Data set: formation energy, lattice parameter a, density and band gap of crystals of space group P-43n

The data set covers 8 crystals of space group P-43n. For each of them the formation energy, lattice parameter a, density and band gap were calculated in VASP with r2SCAN, and the results are listed in the table.

```
crystal  formation energy (eV/atom)   a (Å)  density (g/cm³)  band gap (eV)
Ag3AsO4                       -0.77  6.1444             6.62          0.000
Au3SbO4                       -0.21  6.2772            10.43          0.000
Ag3SbO4                       -0.68  6.2700             6.86          0.000
Ag3NO4                        -0.07  5.8483             6.67          0.189
Ag3PO4                        -1.26  6.0165             6.38          0.566
Na3SbO4                       -1.73  6.1941             3.56          2.987
Li3SbO4                       -1.89  5.5932             3.92          3.057
K3SbO4                        -1.73  6.9022             3.06          3.294
```

In this table, the formation energy and the lattice parameter a show no clear relation to each other.